Calculated net spin moment per atom and formation energy of crystals of four elements

The table lists the net spin moment per atom and formation energy of 12 crystals of four elements, calculated with PBEsol in SIESTA 5.4.2.

```
crystal               net moment per atom (μB)  formation energy (eV/atom)
Ca2FeCl2O2 (I4/mmm)                      0.462                     -2.3397
Sr3Mn2Br2O5 (I4/mmm)                     0.667                     -2.4594
CrFePdPt (Pmm2)                          0.000                     -0.1294
Fe2CoNi4Pt (Pmm2)                        1.291                     -0.1089
MnInCdCu (P4mm)                          0.839                      0.1731
NbVRu2O8 (Immm)                          0.093                     -1.9867
AlRuBi2O6 (C2/m)                         0.075                     -1.5209
Ta2NbVO8 (Imm2)                          0.246                     -2.8344
Mn2AlCo4Ge (P4/mmm)                      1.126                     -0.3141
MnFeCoNi (Pmm2)                          0.001                     -0.0045
RuSnPb2O6 (P4/mmm)                       0.116                     -1.2780
CoCu2SnTe4 (C2)                          0.000                      0.1530
```

Averaged over the 3 crystals that contain ruthenium, the net spin moment per atom is 0.095 μB, against 0.515 μB for the others. No clear link between formation energy and net spin moment per atom appears in these data.